Using SevenNet 0.13.0 at the SevenNet-0 level, I obtained the transverse speed of sound, density and longitudinal speed of sound for 8 crystals of space group Pm-3m that contain tellurium, as tabulated below.

| crystal | transverse speed of sound (km/s) | density (g/cm³) | longitudinal speed of sound (km/s) |
|---|---|---|---|
| Te | 0.99 | 6.5 | 3.0 |
| MnSn3Te4 | 1.55 | 6.1 | 2.8 |
| ZnSn3Te4 | 1.59 | 6.3 | 3.0 |
| Zn4Te3Se | 1.77 | 6.6 | 3.5 |
| SrSn3Te4 | 1.83 | 5.6 | 3.3 |
| Sr4Te3Se | 2.01 | 4.6 | 3.6 |
| Ca4Te3Se | 2.31 | 4.1 | 4.2 |
| Ge4Te3Se | 2.47 | 6.0 | 4.3 |

As a rule, though not without exceptions, the crystals with a higher density are those whose transverse speed of sound is lower. An exception: Zn4Te3Se has a higher density than MnSn3Te4 (6.6 g/cm³ against 6.1 g/cm³), yet its transverse speed of sound of 1.77 km/s is higher than the 1.55 km/s of MnSn3Te4.